# Computed minimum optical phonon frequency and mean nearest-neighbour distance for crystals of space group P2/m that contain germanium

The table below lists the minimum optical phonon frequency and mean nearest-neighbour distance of 14 crystals of space group P2/m that contain germanium, calculated with MACE-MPA-0 in MACE 0.3.16.

| crystal | min. optical phonon at Γ (cm⁻¹) | mean nearest-neighbour distance (Å) |
|---|---|---|
| SiGe2SnO8 | 143 | 1.885 |
| SiGeSn2O8 | 126 | 1.900 |
| ZrGe3O8 | 125 | 1.935 |
| Cd4SiGeO8 | 79 | 2.006 |
| Zr3GeO8 | 50 | 2.031 |
| Co5Si3Ge2 | 62 | 2.381 |
| Ni5Si3Ge2 | -50 | 2.418 |
| Ru5Si2Ge | 78 | 2.450 |
| ZnFe6Ge | -33 | 2.486 |
| Ru5Si3Ge2 | 97 | 2.545 |
| La2Mn3Ir3Ge4 | 46 | 2.636 |
| Ti5Si3Ge2 | -88 | 2.698 |
| Ge4Te2SeS | -97 | 2.834 |
| Ge2Sn4Se3S3 | -101 | 2.882 |

The minimum optical phonon frequency and the mean nearest-neighbour distance tend to move in opposite directions: crystals with a higher minimum optical phonon frequency mostly show a smaller mean nearest-neighbour distance. The tendency does not hold for Ru5Si3Ge2 and Zr3GeO8. The minimum optical phonon frequency is 97 cm⁻¹ for Ru5Si3Ge2 and 50 cm⁻¹ for Zr3GeO8, but the mean nearest-neighbour distance of Ru5Si3Ge2, 2.545 Å, is larger than the 2.031 Å of Zr3GeO8. Another case of this kind concerns La2Mn3Ir3Ge4 and Ni5Si3Ge2. Of the two, La2Mn3Ir3Ge4 has the higher minimum optical phonon frequency, 46 cm⁻¹ as opposed to -50 cm⁻¹, whereas its mean nearest-neighbour distance is larger: 2.636 Å against 2.418 Å for Ni5Si3Ge2. In the table of phonon frequencies, negative values denote imaginary frequencies. Their presence indicates that the structure is not stable in this form. These results do not indicate whether all of the crystals can be made. Some of them remain purely theoretical.